The table holds calculated distance to the site's neighbours, change in volume per atom, substitution energy and gap between filled and empty levels for 11 selenium-doped crystals. All runs used r2SCAN in the unnamed code.

```
crystal,crystal structure,defect,mean distance to neighbours (Å),change in volume (%),substitution energy (eV),gap between filled and empty levels (eV)
ZnAl2O4,spinel,"Se-doped, cell of 56 atoms",2.16,2.10,10.89,0.00
SrSiO3,cubic perovskite,"Se-doped, cell of 40 atoms",2.36,11.02,7.15,2.86
SiGe5N8,Pm,"Se-doped, cell of 28 atoms",2.48,3.97,3.79,0.00
Ag2HgGeTe3S,Cm,"Se-doped, cell of 32 atoms",2.53,0.73,0.08,0.24
Al4SbAs2P,P-42m,"Se-doped, cell of 32 atoms",2.58,0.68,0.60,0.00
Nb4As3P,C2,"Se-doped, cell of 32 atoms",2.61,0.03,-0.03,0.00
MgCd5S6,P3m1,"Se-doped, cell of 36 atoms",2.63,0.73,0.18,1.74
ZnSnAs2,I-42d,"Se-doped, cell of 32 atoms",2.65,1.17,0.20,0.00
CdHgS2,Pna2_1,"Se-doped, cell of 32 atoms",2.65,0.81,0.07,0.68
AlIn3BiAs3,Amm2,"Se-doped, cell of 32 atoms",2.70,-1.12,-1.39,0.00
Ac2BrClO2,P4mm,"Se-doped, cell of 24 atoms",3.67,1.38,3.14,0.58
```

Se-doped SrSiO3 has the largest change in volume per atom here (11.02 %), while Se-doped AlIn3BiAs3 has the smallest (-1.12 %). The change in volume per atom and the substitution energy tend to rise together in this table. I note an exception in Se-doped CdHgS2 and Se-doped Al4SbAs2P. The change in volume per atom is 0.81 % for Se-doped CdHgS2 and 0.68 % for Se-doped Al4SbAs2P, and the substitution energy is 0.07 eV and 0.60 eV, so the substitution energy of Se-doped CdHgS2 is lower. Mean change in volume per atom: 4.83 % for the 3 crystals that contain oxygen, 0.88 % for all others. I treat the defects as neutral, with energies for exchange of atoms with the pure elements.